Using VASP 6.6.1 at the MS-B86bl level, we obtain the band gap, volume per atom and density of 6 crystals of space group Immm, listed in the table. Unlike the other columns, the mean atomic mass results from the formula alone.

```
crystal   band gap (eV)  volume per atom (Å³)  mean atomic mass (u)  density (g/cm³)
Ti3SnO8           2.070                  11.1                  32.5            4.851
TiSn3O8           2.172                  12.0                  44.3            6.129
Ca2CuO3           0.000                  13.0                  31.9            4.093
Sr2CuO3           0.000                  15.0                  47.8            5.280
Ba2CuO3           0.000                  17.4                  64.4            6.136
Mg3Te2Se          0.832                  24.7                  67.8            4.552
```

Mg3Te2Se has the largest volume per atom in the table (24.7 Å³), and Ti3SnO8 has the smallest volume per atom (11.1 Å³). Crystals with a larger volume per atom mostly have a higher mean atomic mass as well. Ca2CuO3 departs from this tendency. Its volume per atom is larger than that of Ti3SnO8 (13.0 Å³ against 11.1 Å³), but its mean atomic mass is lower (31.9 u against 32.5 u). The volume per atom rises steadily through the series Ca2CuO3 13.0 Å³, Sr2CuO3 15.0 Å³, Ba2CuO3 17.4 Å³, in which one element descends its group.